We calculated the density and minimum direct gap of 14 crystals that contain lithium with PBE, using VASP 6.6.1, and collected the results in the table below.

| crystal | structure | density (g/cm³) | minimum direct gap (eV) |
|---|---|---|---|
| Li2ZnSeO | P4/mmm | 4.486 | 0.4 |
| LiGaO2 | P3m1 | 4.020 | 0.7 |
| LiPbI3 | cubic perovskite | 3.868 | 1.4 |
| LiNbS2 | P6_3/mmc | 4.285 | 1.6 |
| Li6Hf2S7 | C2/c | 3.712 | 1.9 |
| KLiTe2H2 | Pm | 2.901 | 2.3 |
| KLiTa2O6 | Amm2 | 6.504 | 2.8 |
| Li3GaMo2As2O14 | P-1 | 4.182 | 2.9 |
| Li2WSnO6 | R3 | 6.363 | 2.9 |
| LiAlAs2O7 | C2 | 3.964 | 3.1 |
| LiScAs2O7 | C2 | 3.650 | 3.6 |
| SrLiLaHf3O9 | P3m1 | 7.175 | 3.6 |
| LiAlSi2N4 | I-4 | 3.090 | 3.6 |
| LiMgAlF6 | P-31c | 3.106 | 7.6 |

Among these crystals, the density was highest for SrLiLaHf3O9, with 7.175 g/cm³, and lowest for KLiTe2H2, with 2.901 g/cm³. No clear relation between the minimum direct gap and the density was found in this table.